For 7 crystals of space group Fm-3m that contain fluorine, the table reports the band gaps as calculated with rSCAN in GPAW 26.7.0. The calculations use crystal structures relaxed beforehand with another method, r2SCAN. The formula gives the mean atomic mass directly. It is not an outcome of the calculations.

| crystal | band gap (eV) | mean atomic mass (u) |
|---|---|---|
| Cs2NaAgF6 | 0.0 | 51 |
| Cs2RbAgF6 | 0.0 | 57 |
| Cs2KAgF6 | 0.0 | 53 |
| PbF3 | 2.4 | 66 |
| SnF3 | 3.4 | 44 |
| GeF3 | 4.2 | 32 |
| SiF3 | 4.6 | 21 |

The 3 crystals that contain caesium have a mean band gap of 0.0 eV, the others a mean of 3.6 eV. A higher mean atomic mass generally goes along with a smaller band gap in this table, although the trend is not strict. One exception involves PbF3 and Cs2NaAgF6. The mean atomic mass of PbF3 (66 u) exceeds that of Cs2NaAgF6 (51 u), while its band gap (2.4 eV) is larger than that of Cs2NaAgF6 (0.0 eV).